Crystals that contain potassium: band gap on the k-point mesh, maximum atomic spin moment and formation energy

I ran PBE+U calculations in VASP for 13 crystals that contain potassium, and the table collects their band gap on the k-point mesh, maximum atomic spin moment and formation energy. Gaps under 0.1 eV are given as zero.

```
crystal     structure  gap on the k-point mesh (eV)  max. spin moment of an atom (μB)  formation energy (eV/atom)
K2TiCo3F12       R-3m                          1.63                              2.79                       -2.91
Cs2KMn2F9    P6_3/mmc                          0.12                              3.95                       -2.88
K2MnCoF7         Imma                          0.28                              4.57                       -2.80
K2FeCoF7         Imma                          2.32                              4.42                       -2.79
K2NaCo2F7        Fmmm                          3.39                              2.76                       -2.69
K2V2O5F2         C2/c                          3.13                              0.00                       -2.60
KVCoO4           Pnma                          2.43                              2.68                       -2.04
KGd2CuSe4        Cmcm                          0.91                              6.87                       -1.74
KNiAs3O9        P-6c2                          2.47                              1.81                       -1.70
K2Mn4O9        P4_2/m                          0.40                              3.01                       -1.62
Rb3KMn2O6    P6_3/mcm                          0.70                              3.60                       -1.59
Rb3K3MnO4      P6_3mc                          0.92                              4.50                       -1.38
K4Co3O5           P-1                          1.27                              2.60                       -1.38
```

Where the band gap on the k-point mesh is larger, the maximum atomic spin moment is usually smaller. One case against the trend: for KGd2CuSe4 the band gap on the k-point mesh is 0.91 eV and the maximum atomic spin moment is 6.87 μB, for Cs2KMn2F9 the band gap on the k-point mesh is 0.12 eV and the maximum atomic spin moment is 3.95 μB. The larger band gap on the k-point mesh here comes with the larger maximum atomic spin moment. Of all entries, K2NaCo2F7 has the largest band gap on the k-point mesh, at 3.39 eV, and Cs2KMn2F9 has the smallest, at 0.12 eV. Mean band gap on the k-point mesh: 0.48 eV for the 5 crystals that contain manganese, 2.19 eV for all others.